# Calculated minimum direct gaps of crystals of three elements

Calculations with vdW-DF-cx, performed in Quantum ESPRESSO, provide the minimum direct gaps of 12 crystals of three elements, which are shown in the table. The crystal structures were relaxed beforehand with a different method, PBE. The mean atomic mass is derived from the composition given by the formula, not from any calculation.

```
crystal   structure  minimum direct gap (eV)  mean atomic mass (u)
InB3N4        P-6m2                      0.2                 25.41
GeSnSe2         R3m                      0.3                 87.32
GeSnTe2         R3m                      0.6                111.63
Zr3HfSe8         P1                      0.7                 90.33
Zr3HfS8          P1                      1.0                 59.05
Si5GeC4         I-4                      1.0                 26.11
Ti2N2O       Cmc2_1                      2.2                 27.95
Ca3WO6       P2_1/c                      3.3                 40.01
Zr3HfO8          P1                      3.7                 48.35
KBrO3           R3m                      3.9                 33.40
Cs5RbBr6       P2/m                      4.3                102.45
ZnP2O6         C2/c                      4.7                 24.81
```

The minimum direct gap does not follow the mean atomic mass in any evident way here. A clear trend appears in the series Zr3HfO8 3.7 eV, Zr3HfS8 1.0 eV, Zr3HfSe8 0.7 eV. Here a single element moves down its group, and the minimum direct gap becomes smaller each time.